Computed with HSE06 (VASP): electron affinity, ionisation energy and band gap for 11 films with (11-20) faces that contain phosphorus. All structures had been relaxed with PBE before these runs.

| crystal | crystal structure | film | electron affinity (eV) | ionisation energy (eV) | band gap (eV) |
|---|---|---|---|---|---|
| Ga3SbAsP(11-20) | P3m1 | 8.2 Å | 3.7 | 5.3 | 1.6 |
| AlInAsP(11-20) | R3m | 6.2 Å | 4.6 | 5.7 | 1.1 |
| In2SbP(11-20) | P3m1 | 8.9 Å | 3.7 | 5.3 | 1.6 |
| Al4SbAsP2(11-20) | R3m | 10.1 Å | 4.3 | 5.4 | 1.0 |
| InBPN(11-20) | R3m | 10.2 Å | 4.2 | 5.1 | 1.0 |
| In2PN(11-20) | P3m1 | 5.8 Å | 4.4 | 5.7 | 1.3 |
| B2PN(11-20) | P3m1 | 8.7 Å | 3.4 | 5.1 | 1.7 |
| GaIn2SbP2(11-20) | P3m1 | 4.3 Å | 3.4 | 5.7 | 2.2 |
| Al4AsP3(11-20) | R3m | 3.9 Å | 3.5 | 6.4 | 3.0 |
| AlIn2P3(11-20) | P3m1 | 4.1 Å | 3.4 | 6.1 | 2.7 |
| Al2AsP(11-20) | R3m | 17.9 Å | 4.2 | 5.9 | 1.7 |

Crystals with a larger band gap mostly have a smaller electron affinity. An exception: In2PN(11-20) has a larger band gap than InBPN(11-20) (1.3 eV, 1.0 eV), and still its electron affinity is larger (4.4 eV, 4.2 eV).